Using the unnamed code, I obtained the change in volume per atom, gap between filled and empty levels and substitution energy of 7 point defects in crystals that contain silicon at the HSE06 level. These calculated values are listed in the table.

```
crystal	crystal structure	defect	change in volume (%)	gap between filled and empty levels (eV)	substitution energy (eV)
Ba2SiTe4	P2_1/m	La-doped, cell of 28 atoms	-2.43	0.0	1.192
ZnCdSi2P4	I-4	Hg-doped, cell of 40 atoms	-0.09	2.1	0.522
ZnCu2SiS4	Pmn2_1	Ge-doped, cell of 32 atoms	0.84	2.4	0.967
TiFe4Si3	P4/mmm	N-doped, cell of 32 atoms	1.13	0.0	3.807
BaCuSi2P3	P2_1/m	Pb-doped, cell of 28 atoms	3.76	1.1	1.753
SiO2	P3_221	Pb-doped, cell of 27 atoms	5.01	4.5	7.955
Ca2SiO4	I4/mmm	Se-doped, cell of 35 atoms	8.68	5.2	7.657
```

As a rule, though not without exception, a crystal with a larger change in volume per atom also has a higher substitution energy here. The trend breaks down for Hg-doped ZnCdSi2P4 relative to La-doped Ba2SiTe4. Its change in volume per atom is larger, at -0.09 % against -2.43 %, but its substitution energy is lower, at 0.522 eV against 1.192 eV. The calculated change in volume per atom is smallest for La-doped Ba2SiTe4, with -2.43 %, and largest for Se-doped Ca2SiO4, with 8.68 %. Each defect is treated as neutral, and atoms exchanged in forming it are referred to the pure elements.